Computed formation energy, lattice parameter c and band gap, crystals of space group Cmcm that contain arsenic

Here we list 7 crystals of space group Cmcm that contain arsenic together with their formation energy, lattice parameter c and band gap. The values are results of PBEsol calculations that we run in GPAW 26.7.0.

```
crystal   formation energy (eV/atom)  c (Å)  band gap (eV)
AlAs                           −0.23  5.248          0.000
Al3Sb2As                       −0.08  6.211          0.000
V3AsP2                         −0.77  6.322          0.000
Li9Sb2As                       −0.65  8.122          0.456
K2AuAs                         −0.49  6.164          0.930
K2AgAs                         −0.38  5.959          1.148
NaAsF4                         −2.29  7.359          4.534
```

The table places Al3Sb2As at one end of the formation energy range, with −0.08 eV/atom, and NaAsF4 at the other, with −2.29 eV/atom. Most crystals that have a higher formation energy show a smaller lattice parameter c. The tendency does not hold for Al3Sb2As and K2AgAs. With −0.08 eV/atom against −0.38 eV/atom, Al3Sb2As has the higher formation energy, yet its lattice parameter c (6.211 Å) is larger than that of K2AgAs (5.959 Å).